Crystals of space group Cmmm: transverse speed of sound, longitudinal speed of sound and band gap from calculation

The table below lists the transverse speed of sound, longitudinal speed of sound and band gap of 6 crystals of space group Cmmm, all calculated with r2SCAN in VASP.

| crystal | transverse speed of sound (km/s) | longitudinal speed of sound (km/s) | band gap (eV) |
|---|---|---|---|
| Zr3GeO8 | 4.429 | 8.18 | 2.9 |
| ZrGeO4 | 4.469 | 8.18 | 1.9 |
| Pb4TeSe3 | 1.879 | 3.28 | 0.5 |
| Hg4TeSe3 | 1.365 | 2.99 | 0.0 |
| Ge4TeSe3 | 2.845 | 4.58 | 0.0 |
| NbAl6W | 4.155 | 6.92 | 0.0 |

Averaged over the 3 crystals that contain selenium, the band gap comes to 0.2 eV. For the others it is 1.6 eV. In most rows, longitudinal speed of sound and band gap move together: a higher longitudinal speed of sound usually comes with a larger band gap. The rule does not hold for every pair. NbAl6W has a higher longitudinal speed of sound than Pb4TeSe3 (6.92 km/s against 3.28 km/s), yet a smaller band gap (0.0 eV against 0.5 eV).